We calculated the mean nearest-neighbour distance and density of states near the Fermi level of 12 crystals of space group P4/mmm. The method was r2SCAN. The calculations ran in VASP. Note the difference between the columns. The mean atomic mass follows from the formula, not from the calculations.

```
crystal     mean nearest-neighbour distance (Å)  DOS within 0.2 eV of the Fermi level (states/eV per atom)  mean atomic mass (u)
Nb2PtRu                                    2.77                                                       0.74                120.49
La2MgTlAg4                                 3.11                                                       0.69                117.25
TaPt                                       2.81                                                       0.51                188.01
Ni3PtGe4                                   2.57                                                       0.50                 82.71
In4NiPd                                    2.70                                                       0.43                104.07
IrWO6                                      1.89                                                       0.39                 59.01
TaWC2                                      2.20                                                       0.39                 97.20
GaTlAs2                                    2.79                                                       0.35                105.99
HfTaB2                                     2.34                                                       0.30                 95.27
Cu2AuSn                                    2.78                                                       0.28                110.69
YGa5Co                                     2.59                                                       0.25                 70.92
SrLuFe2O5                                  2.09                                                       0.23                 50.47
```

The density of states near the Fermi level ranges from 0.23 states/eV per atom for SrLuFe2O5 to 0.74 states/eV per atom for Nb2PtRu. As a rule, a higher mean atomic mass goes with a higher density of states near the Fermi level in this table. An exception is Cu2AuSn. Its mean atomic mass of 110.69 u is higher than the 82.71 u of Ni3PtGe4. Its density of states near the Fermi level of 0.28 states/eV per atom is lower than the 0.50 states/eV per atom of Ni3PtGe4. Split the table into two groups. The 3 crystals that contain platinum have a mean density of states near the Fermi level of 0.58 states/eV per atom. The rest have a mean of 0.37 states/eV per atom.